Films with (110) faces: calculated surface energy, mean nearest-neighbour distance and work function

For 7 films with (110) faces, the table reports surface energy, mean nearest-neighbour distance and work function as obtained from calculations with vdW-DF-cx. These calculations were carried out in SIESTA.

| crystal | crystal structure | film | surface energy (J/m²) | mean nearest-neighbour distance (Å) | work function (eV) |
|---|---|---|---|---|---|
| PtRu(110) | P4/mmm | 7.6 Å | 3.094 | 2.6194 | 5.252 |
| Co3Ni(110) | P4/mmm | 6.9 Å | 3.307 | 2.3940 | 4.407 |
| MnNi(110) | CsCl type | 8.3 Å | 2.460 | 2.4386 | 4.390 |
| Si2Sn(110) | I4/mmm | 4.7 Å | 0.685 | 2.6568 | 4.152 |
| HfRu(110) | CsCl type | 13.6 Å | 2.802 | 2.7336 | 4.035 |
| GaBi(110) | zinc blende | 11.2 Å | 0.489 | 2.7677 | 3.971 |
| YBi(110) | rock salt | 8.8 Å | 1.177 | 3.0846 | 3.616 |

The mean nearest-neighbour distance ranges from 2.3940 Å for Co3Ni(110) to 3.0846 Å for YBi(110). The data show a tendency for the work function and the mean nearest-neighbour distance to move in opposite directions. A crystal with a larger work function mostly has a smaller mean nearest-neighbour distance. One exception concerns PtRu(110) and Co3Ni(110). Of the two, PtRu(110) has the larger work function, at 5.252 eV compared with 4.407 eV. Its mean nearest-neighbour distance of 2.6194 Å is nevertheless larger than the 2.3940 Å found for Co3Ni(110).